### Computed change in volume per atom and distance to the site's neighbours for point defects in crystals that contain oxygen

What follows are the calculated change in volume per atom and distance to the site's neighbours of 7 point defects in crystals that contain oxygen. The method was PET-OMat-S, and the program was UPET 0.3.1.

```
crystal  crystal structure                                                            defect  change in volume (%)  mean distance to neighbours (Å)
YInO3                  R3c                                                          12.5% Ce                   1.3                            2.272
MgSnO3                 R-3                                        Li-doped, cell of 40 atoms                   0.6                            2.232
ZnO               P4_2/mnm  F-doped, +3% biaxial strain in the (001) plane, cell of 32 atoms                   1.0                            2.225
HfO2                P2_1/c                                                          12.5% Cu                  -0.7                            2.162
MgO               wurtzite                                        Fe-doped, cell of 36 atoms                   0.4                            2.056
TiSn3O8               C222                                                          11.1% Sb                  -0.2                            2.023
AlGaO3                C2/m                                                          16.7% Si                  -1.9                            1.670
```

Look down the table, and a pattern appears. A larger distance to the site's neighbours generally goes with a larger change in volume per atom. Compare Li-doped MgSnO3 with F-doped ZnO. The distance to the site's neighbours is 2.232 Å for Li-doped MgSnO3 and 2.225 Å for F-doped ZnO. The change in volume per atom is 0.6 % for Li-doped MgSnO3 and 1.0 % for F-doped ZnO. So Li-doped MgSnO3 has the larger distance to the site's neighbours but the smaller change in volume per atom. Of all the crystals here, YInO3 with 12.5% Ce has the largest distance to the site's neighbours, at 2.272 Å. AlGaO3 with 16.7% Si has the smallest, at 1.670 Å.